Table of calculated density of states near the Fermi level and work function: films with (11-20) faces

The table below lists the density of states near the Fermi level and work function of 13 films with (11-20) faces. All values were calculated with optB88-vdW in SIESTA. Before these calculations, the structures were relaxed with PBEsol.

\begin{tabular}{lrrrr}
\hline
crystal & crystal structure & film & DOS within 0.2 eV of the Fermi level (states/eV per atom) & work function (eV) \\
\hline
Ba3Ni3Cl4F14(11-20) & – & 11 Å, Cl at the surface & 0.318 & 5.857 \\
HfNiSi4(11-20) & R-3m & 7.3 Å & 0.437 & 4.516 \\
Ba3Ni3Br4F14(11-20) & – & 11 Å, Br at the surface & 0.456 & 4.774 \\
Si2GeC(11-20) & P3m1 & 5.2 Å & 0.525 & 5.127 \\
Ti2AlC(11-20) & P6\_3/mmc & 6.1 Å & 0.716 & 3.106 \\
BaGaAg2(11-20) & R-3m & 9.1 Å & 0.722 & 3.075 \\
SrZrBi2(11-20) & R-3m & 6.5 Å & 0.855 & 3.382 \\
NiCu(11-20) & WC type & 7.4 Å & 0.915 & 4.384 \\
ScHfSi(11-20) & P6\_3/mmc & 4.7 Å & 1.233 & 2.878 \\
CaLa2Lu3(11-20) & – & 11 Å, Ca at the surface & 1.472 & 1.935 \\
LaLu(11-20) & – & 11 Å, La at the surface & 1.652 & 2.254 \\
SrLa(11-20) & WC type & 9.6 Å & 1.779 & 1.478 \\
La2Lu3Sc(11-20) & – & 11 Å, Sc at the surface & 1.853 & 2.591 \\
\hline
\end{tabular}

The highest density of states near the Fermi level in the table belongs to La2Lu3Sc(11-20) (1.853 states/eV per atom), and the lowest belongs to Ba3Ni3Cl4F14(11-20) (0.318 states/eV per atom). In most cases, a higher density of states near the Fermi level goes together with a smaller work function. Compare Si2GeC(11-20) and HfNiSi4(11-20): the density of states near the Fermi level is higher for Si2GeC(11-20) (0.525 states/eV per atom as opposed to 0.437 states/eV per atom), yet the work function of Si2GeC(11-20) is larger, at 5.127 eV against 4.516 eV. NiCu(11-20) and Ti2AlC(11-20) likewise go against the tendency. With a density of states near the Fermi level of 0.915 states/eV per atom, NiCu(11-20) is above Ti2AlC(11-20) at 0.716 states/eV per atom. Even so, the work function of NiCu(11-20) is larger: 4.384 eV against 3.106 eV. Averaged over the 4 crystals that contain lanthanum, the density of states near the Fermi level is 1.689 states/eV per atom, compared with 0.686 states/eV per atom for the rest.